Calculated maximum shift of a host atom and defect formation energy of point defects in crystals that contain oxygen

Below are the maximum shift of a host atom and defect formation energy of 12 point defects in crystals that contain oxygen. All values come from calculations with MACE-MPA-0 in MACE.

\begin{tabular}{lrrrr}
\hline
crystal & crystal structure & defect & max. shift of a host atom (Å) & defect formation energy (eV) \\
\hline
Al2SiO5 & P-1 & Si vacancy (site 1 of 2), cell of 31 atoms & 0.35 & 14.8 \\
In2Ge2O7 & C2/m & Ge interstitial, cell of 34 atoms & 0.92 & 2.3 \\
InCuO2 & R-3m & In interstitial, cell of 29 atoms & 0.58 & 2.1 \\
HfO2 & P2\_1/c & O interstitial, cell of 25 atoms & 0.85 & 1.8 \\
GaInO3 & R-3 & O interstitial, cell of 41 atoms & 0.82 & 2.0 \\
Y2O3 & P-3m1 & O vacancy (6-fold site), cell of 29 atoms & 0.13 & 0.0 \\
Mg3ZnO4 & R-3m & H interstitial, cell of 33 atoms & 0.28 & 2.1 \\
ZrHfO4 & P2\_1 & O vacancy (site 3 of 4), cell of 23 atoms & 0.14 & 6.1 \\
ZrHf3O8 & P-42m & Zr vacancy, cell of 47 atoms & 1.30 & 13.4 \\
ScInO3 & R3c & Cu interstitial, cell of 41 atoms & 0.31 & 2.9 \\
IrO2 & Cmmm & O vacancy (site 2 of 2), +1\% biaxial strain in the (110) plane, cell of 23 atoms & 0.13 & 3.9 \\
BaTiO3 & P6\_3/mmc & Ti interstitial, cell of 31 atoms & 0.56 & 2.9 \\
\hline
\end{tabular}

No clear connection between the maximum shift of a host atom and the defect formation energy can be read from this table. The defects are neutral, and their energies are for atoms exchanged with the pure elements.